### Nitrogen vacancies and their calculated maximum gap near the Fermi level and maximum atomic spin moment

Here are 12 nitrogen vacancies with their maximum gap near the Fermi level and maximum atomic spin moment. Every value comes from a PBE calculation in SIESTA. Before these calculations, the structures had been relaxed with PBEsol.

| crystal | crystal structure | defect | max. gap near the Fermi level (eV) | max. spin moment of an atom (μB) |
|---|---|---|---|---|
| Al2InN3 | P3m1 | N vacancy (site 3 of 6), cell of 35 atoms | 0.66 | 0.3 |
| SiGe5N8 | Pm | N vacancy (site 2 of 8), cell of 27 atoms | 0.98 | 0.2 |
| Hf3Ge3N8 | R3 | N vacancy (next to 1 Ge and 2 Hf), cell of 27 atoms | 1.11 | 0.3 |
| ZrHf2Si3N8 | P1 | N vacancy (site 8 of 8), cell of 27 atoms | 1.12 | 0.3 |
| ZnSiN2 | R3m | N vacancy (next to 1 Si), cell of 27 atoms | 1.16 | 0.2 |
| Zr3Si3N8 | R3 | N vacancy (next to 1 Si), cell of 27 atoms | 1.42 | 0.3 |
| Si2N2O | Cmc2_1 | N vacancy, cell of 29 atoms | 1.64 | 0.3 |
| ScAl5N6 | Cm | N vacancy (site 1 of 6), cell of 35 atoms | 1.78 | 0.3 |
| Si3Ge3N8 | P-6 | N vacancy (next to 3 Si), cell of 27 atoms | 2.01 | 0.2 |
| Si3N4 | P31c | N vacancy (site 2 of 4), cell of 27 atoms | 2.33 | 0.2 |
| GaAl3N4 | P-43m | N vacancy, cell of 31 atoms | 2.51 | 0.2 |
| AlBN2 | P3m1 | N vacancy (next to 1 B), −1% biaxial strain in the (0001) plane, cell of 35 atoms | 2.59 | 0.4 |

The maximum gap near the Fermi level spans from the N vacancy in Al2InN3, at 0.66 eV, to the N vacancy in AlBN2, at 2.59 eV. Sorting by maximum atomic spin moment does not put the maximum gap near the Fermi level in any recognisable order.